I ran WC calculations in SIESTA 5.4.2 for 14 films that contain oxygen. The table gives their electron affinity, ionisation energy and minimum direct gap. The geometries come from an earlier relaxation with PBEsol. That is not the method behind the values here.

```
crystal         crystal structure                    film  electron affinity (eV)  ionisation energy (eV)  minimum direct gap (eV)
GaPO4(100)                    I-4                   9.9 Å                     5.2                   8.466                     3.27
MgTaNbO6(101)             P-42_1m                   8.4 Å                     4.7                   7.534                     2.83
LiIO3(10-10)                 P6_3                  18.7 Å                     3.4                   6.449                     3.14
Lu2O3(0001)                 P-3m1                  11.4 Å                     2.8                   6.428                     3.71
MgZn2O3(100)               Cmc2_1                   9.7 Å                     4.4                   6.404                     2.04
LiNbO3(11-20)                 R3c                   5.1 Å                     2.7                   6.234                     3.49
ZrTiO4(001)                  P2/c                  10.2 Å                     3.6                   5.848                     2.25
HfTiO4(100)                  C2/m                  10.0 Å                     3.8                   5.780                     2.16
SrHf2PbO6(100)              I-42m                  11.4 Å                     2.6                   5.581                     2.95
La2O3(0001)                 P-3m1                  18.1 Å                     1.5                   5.388                     3.97
LaLuY2O6(010)                   –  8 Å, Lu at the surface                     1.5                   4.457                     3.16
Ti2N2O(010)                Cmc2_1                  12.0 Å                     2.3                   4.424                     2.15
Ba2LaNbO6(010)               C2/m                   6.1 Å                     1.6                   4.398                     2.92
Ca4As2O(100)               I4/mmm                   9.0 Å                     1.5                   2.610                     1.11
```

For ionisation energy, GaPO4(100) is at the top with 8.466 eV. Ca4As2O(100) is at the bottom with 2.610 eV. Crystals with a larger electron affinity mostly have a higher ionisation energy as well. It is a tendency, not a strict rule. HfTiO4(100) is one case that doesn't fit. Its electron affinity of 3.8 eV is larger than the 2.8 eV of Lu2O3(0001). Its ionisation energy of 5.780 eV is lower than the 6.428 eV of Lu2O3(0001). MgZn2O3(100) and LiIO3(10-10) form a further exception. MgZn2O3(100) has 4.4 eV for its electron affinity and LiIO3(10-10) has 3.4 eV, so the electron affinity of MgZn2O3(100) is larger. Even so, MgZn2O3(100) has an ionisation energy of 6.404 eV, which is lower than the 6.449 eV of LiIO3(10-10).